Calculated work function, mean nearest-neighbour distance and density of states near the Fermi level of films with (001) faces

We calculated the work function, mean nearest-neighbour distance and density of states near the Fermi level of 10 films with (001) faces. The calculations used PBEsol and were run in VASP.

```
crystal,crystal structure,film,work function (eV),mean nearest-neighbour distance (Å),DOS within 0.2 eV of the Fermi level (states/eV per atom)
Th3Zr2N5(001),–,"13 Å, Zr at the surface",2.9,2.31,0.43
Ti2N(001),rutile,7.5 Å,3.2,1.99,1.01
NbWMo(001),–,"10 Å, Mo at the surface",4.0,2.70,1.56
Ti(001),fcc,14.2 Å,4.2,2.80,1.92
WMo(001),P2_1/m,15.4 Å,4.4,2.63,0.65
WMo2(001),Fmmm,13.3 Å,4.7,2.67,0.75
Al2GaPt3(001),–,"7 Å, Ga at the surface",4.7,2.53,0.32
NiS(001),–,"14 Å, S at the surface",5.3,2.20,0.79
IrMo(001),Pmma,4.8 Å,5.3,2.64,1.10
Ag2AuO6(001),–,"7 Å, Ag at the surface",6.6,2.07,1.47
```

Ag2AuO6(001) has the largest work function in the table, 6.6 eV. Th3Zr2N5(001) has the smallest, 2.9 eV. Here the work function and the mean nearest-neighbour distance seem unrelated. Neither tracks the other in a clear way.